For 10 indium vacancies, the table lists outward shift of the neighbours and defect formation energy. These are calculated values, obtained with r2SCAN in the unnamed plane-wave code.

| crystal | crystal structure | defect | mean outward shift of neighbours (Å) | defect formation energy (eV) |
|---|---|---|---|---|
| InAgGeSe4 | I-4 | In vacancy, cell of 34 atoms | -0.66 | 3.699 |
| Ga4In3Sb6As | Cm | In vacancy (site 3 of 3), cell of 27 atoms | -0.42 | 2.442 |
| GaInS2 | – | In vacancy, sheet, cell of 35 atoms | -0.40 | 3.124 |
| In5As2P2N | R3m | In vacancy (site 5 of 5), cell of 29 atoms | -0.28 | 4.180 |
| Ga3In4AsP6 | Cm | In vacancy (site 2 of 4), cell of 27 atoms | -0.15 | 4.634 |
| InP | zinc blende | In vacancy, cell of 31 atoms | -0.12 | 4.085 |
| Hf2InPt2Sb | I-42d | In vacancy, cell of 23 atoms | -0.01 | 3.954 |
| Al3InO6 | R3 | In vacancy, cell of 39 atoms | 0.08 | 8.286 |
| Y2GaInN4 | R-3m | In vacancy, cell of 31 atoms | 0.12 | 5.967 |
| YInN2 | P4/mmm | In vacancy, cell of 31 atoms | 0.21 | 4.167 |

The outward shift of the neighbours ranges from -0.66 Å for the In vacancy in InAgGeSe4 up to 0.21 Å for the In vacancy in YInN2. In most cases a higher defect formation energy goes with a larger outward shift of the neighbours, although there are exceptions.

The In vacancy in In5As2P2N has a higher defect formation energy than the In vacancy in Hf2InPt2Sb (4.180 eV against 3.954 eV), but its outward shift of the neighbours, -0.28 Å, is smaller than that of the In vacancy in Hf2InPt2Sb, -0.01 Å. If you take the 3 crystals that contain nitrogen, their mean outward shift of the neighbours comes to 0.02 Å, against -0.24 Å for the remainder. The defect formation energy hardly differs between the In vacancy in In5As2P2N (4.180 eV) and the In vacancy in YInN2 (4.167 eV), whereas the outward shift of the neighbours does: -0.28 Å for the In vacancy in In5As2P2N, 0.21 Å for the In vacancy in YInN2.

Each defect is neutral, and its energy is taken relative to the pure elements for the atoms exchanged.